Aluminium vacancies in crystals that contain phosphorus: outward shift of the neighbours, maximum shift of a host atom and defect formation energy

This table gives calculated values of the outward shift of the neighbours, maximum shift of a host atom and defect formation energy for 6 aluminium vacancies in crystals that contain phosphorus. All calculations were carried out with SevenNet-l3i5+D3(BJ) in SevenNet 0.13.0.

```
crystal    crystal structure                                               defect  mean outward shift of neighbours (Å)  max. shift of a host atom (Å)  defect formation energy (eV)
Al4CdP4Se                R3m           Al vacancy (site 4 of 4), cell of 39 atoms                                   0.4                          0.675                           4.4
AlIn3P4                P-43m                         Al vacancy, cell of 31 atoms                                  -0.1                          0.131                           3.8
AlP              zinc blende                         Al vacancy, cell of 53 atoms                                  -0.3                          0.259                           2.1
Al3As2P                 Imm2  Al vacancy (next to 3 As and 1 P), cell of 53 atoms                                  -0.3                          0.279                           2.4
Al4GaP5                  R3m           Al vacancy (site 3 of 4), cell of 29 atoms                                  -0.3                          0.338                           3.9
AlGa2P3                 P3m1           Al vacancy (site 2 of 2), cell of 47 atoms                                  -0.3                          0.310                           3.5
```

On the whole, the defect formation energy is higher where the maximum shift of a host atom is larger. Compare the Al vacancy in Al3As2P with the Al vacancy in AlIn3P4: the Al vacancy in Al3As2P has the larger maximum shift of a host atom (0.279 Å against 0.131 Å) but the lower defect formation energy (2.4 eV against 3.8 eV). Only neutral defects are included, and the energies assume that atoms are exchanged with the pure elements.